**Maximum atomic spin moment and gap between filled and empty levels of point defects in crystals that contain oxygen**

Calculated values of the maximum atomic spin moment and gap between filled and empty levels for 10 point defects in crystals that contain oxygen are collected in the table. The calculations used HSE03 in VASP. The crystal structures were relaxed beforehand with PBEsol, a different method from the one used for these values.

```
crystal    crystal structure                                               defect  max. spin moment of an atom (μB)  gap between filled and empty levels (eV)
ScAlCu2O4               P2/m                  Cu-on-Al antisite, cell of 32 atoms                              0.76                                       0.0
Sc2Ti2O7                C2/m                                               25% Pb                              0.25                                       0.6
Mn3Zn2O8              P6_3mc  O vacancy (next to 2 Mn and 1 Zn), cell of 25 atoms                              3.62                                       0.4
ScGa2InO6              P-3m1                           Zn-doped, cell of 30 atoms                              0.31                                       0.8
NbFePb2O6               Pmm2                                              16.7% N                              3.77                                       0.0
Li3MnO2F2               Cmmm                           Ni-doped, cell of 32 atoms                              3.71                                       2.6
ZnCdW2O8                  P2                                              12.5% F                              0.81                                       0.8
LaScO3                  Pnma                                               25% Ti                              0.80                                       1.8
ZrHf2SnO8               Pmmm           Hf vacancy (site 2 of 2), cell of 23 atoms                              0.67                                       0.5
SiSn3O8                 Cmmm           Sn vacancy (site 1 of 2), cell of 23 atoms                              0.70                                       0.2
```

Comparing the maximum atomic spin moment with the gap between filled and empty levels does not reveal any clear pattern here. Although NbFePb2O6 with 16.7% N and Ni-doped Li3MnO2F2 match closely in maximum atomic spin moment, at 3.77 μB and 3.71 μB, their gap between filled and empty levels is clearly different, 0.0 eV against 2.6 eV.